**Sheets that contain hafnium, with calculated electron affinity, ionisation energy and band gap**

This table gives the electron affinity, ionisation energy and band gap of 11 sheets that contain hafnium. The values come from HSE06@PBE calculations run in GPAW. A prior relaxation with PBE+D3(BJ) provided the structures for these calculations.

| crystal | form | electron affinity (eV) | ionisation energy (eV) | band gap (eV) |
|---|---|---|---|---|
| ZrHfS4 | 4 layers | 4.95 | 6.842 | 1.889 |
| Zr2HfSe6 | 2 layers | 4.79 | 5.889 | 1.104 |
| ZrHf2Se4S2 | 2 layers | 4.73 | 6.049 | 1.322 |
| HfS2 | parallel, S over S | 4.86 | 6.875 | 2.013 |
| HfPtSe4 | 2 layers | 4.57 | 5.553 | 0.979 |
| ZrHfSe3S | 2 layers | 4.83 | 6.073 | 1.246 |
| Hf3SeS5 | 2 layers | 4.80 | 6.537 | 1.740 |
| HfSe2 | 3 layers | 4.71 | 5.869 | 1.157 |
| Zr3HfSe8 | 3 layers | 4.85 | 5.908 | 1.054 |
| HfSn3Se8 | 2 layers | 5.61 | 6.417 | 0.809 |
| Hf2Se3S | 2 layers | 4.73 | 6.057 | 1.324 |

The largest band gap in the table belongs to HfS2, at 2.013 eV. The smallest belongs to HfSn3Se8, at 0.809 eV. The band gap and the ionisation energy tend to rise together. Where the band gap is larger, the ionisation energy is mostly higher too. HfSe2 and HfSn3Se8 go against this tendency. HfSe2 has the larger band gap of the two (1.157 eV against 0.809 eV). Yet its ionisation energy is lower (5.869 eV against 6.417 eV).